I calculated the maximum atomic spin moment, density and volume per atom of 11 crystals that contain platinum with vdW-DF-cx, using SIESTA 5.4.2, and the values are collected in the table below. I added the mean atomic mass for comparison, but it comes straight from the formula rather than from the calculations.

| crystal | structure | max. spin moment of an atom (μB) | density (g/cm³) | mean atomic mass (u) | volume per atom (Å³) |
|---|---|---|---|---|---|
| Fe6NiPt | P4/mmm | 2.759 | 10.2 | 73.6 | 12.035 |
| Co6NiPt | P4/mmm | 1.682 | 11.3 | 75.9 | 11.156 |
| Mn2NiPt | Pmmm | 3.726 | 11.3 | 90.9 | 13.307 |
| Fe2NiPt | Pmmm | 2.745 | 12.3 | 91.4 | 12.305 |
| Co2NiPt | Pmmm | 1.728 | 13.0 | 92.9 | 11.847 |
| VPtSe4 | P2/m | 1.379 | 7.4 | 93.7 | 20.951 |
| FeNiPdPt | Pmmm | 3.107 | 13.1 | 104.0 | 13.191 |
| MnPtSb | half-Heusler | 3.876 | 10.4 | 123.9 | 19.804 |
| NiPt | P4/mmm | 0.713 | 16.2 | 126.9 | 12.973 |
| CoPt | R-3m | 1.718 | 16.0 | 127.0 | 13.175 |
| CoPt3 | Cu3Au type | 1.886 | 18.8 | 161.0 | 14.237 |

I looked for a trend between maximum atomic spin moment and volume per atom, but the values look scattered.